# Computed change in volume per atom, maximum gap near the Fermi level and distance to the site's neighbours for bismuth-doped crystals

Calculations with PBE+D3(BJ) in the unnamed code gave the change in volume per atom, maximum gap near the Fermi level and distance to the site's neighbours of 17 bismuth-doped crystals, which are collected in the table below.

```
crystal     crystal structure                                                                defect  change in volume (%)  max. gap near the Fermi level (eV)  mean distance to neighbours (Å)
ZrTiS4                  P-3m1                                            Bi-doped, cell of 24 atoms                  4.15                                0.25                           2.6724
WMoSe2S2                P-6m2                                            Bi-doped, cell of 24 atoms                  3.37                                0.71                           2.8539
GeSnSe2S2                  Pm                                            Bi-doped, cell of 24 atoms                  2.65                                0.40                           2.7928
Hf3TiSe3S5               P3m1                                            Bi-doped, cell of 48 atoms                  2.47                                0.29                           2.7357
WSe2                 P6_3/mmc  Bi-doped, −0.5% biaxial strain in the (0001) plane, cell of 24 atoms                  2.00                                0.63                           2.8681
MoSe2                P6_3/mmc                                            Bi-doped, cell of 24 atoms                  1.87                                0.57                           2.8636
HfSnS4                  P-3m1                                            Bi-doped, cell of 24 atoms                  1.83                                0.33                           2.6981
MgZnCl4                  C2/m   Bi-doped, +1.6% biaxial strain in the (100) plane, cell of 36 atoms                  1.31                                3.13                           2.8452
In4Te2SeS                P3m1                                            Bi-doped, cell of 32 atoms                  1.30                                0.27                           2.8593
Al2Ga2Se3S               P3m1                                            Bi-doped, cell of 48 atoms                  1.26                                0.45                           2.7356
WSeS                     P3m1                                            Bi-doped, cell of 36 atoms                  1.26                                0.52                           2.8988
HfS2                CdI2 type                                            Bi-doped, cell of 27 atoms                  1.20                                1.03                           2.7409
Te6Br2O11                Cmcm                                            Bi-doped, cell of 38 atoms                  1.16                                2.88                           2.2112
In4TeSeS2                P3m1                                            Bi-doped, cell of 32 atoms                  1.08                                0.23                           2.8898
WMoTe2Se2                P3m1                                            Bi-doped, cell of 24 atoms                 −0.04                                0.30                           2.8763
GaInTeSe                  R3m                                            Bi-doped, cell of 28 atoms                 −0.20                                0.28                           2.7116
PtSnS4                  P-3m1    Bi-doped, +2% biaxial strain in the (0001) plane, cell of 24 atoms                 −1.22                                0.49                           2.7148
```

The maximum gap near the Fermi level ranged from 0.23 eV for Bi-doped In4TeSeS2 to 3.13 eV for Bi-doped MgZnCl4. Knowing the change in volume per atom of a crystal in this table gave little indication of its maximum gap near the Fermi level.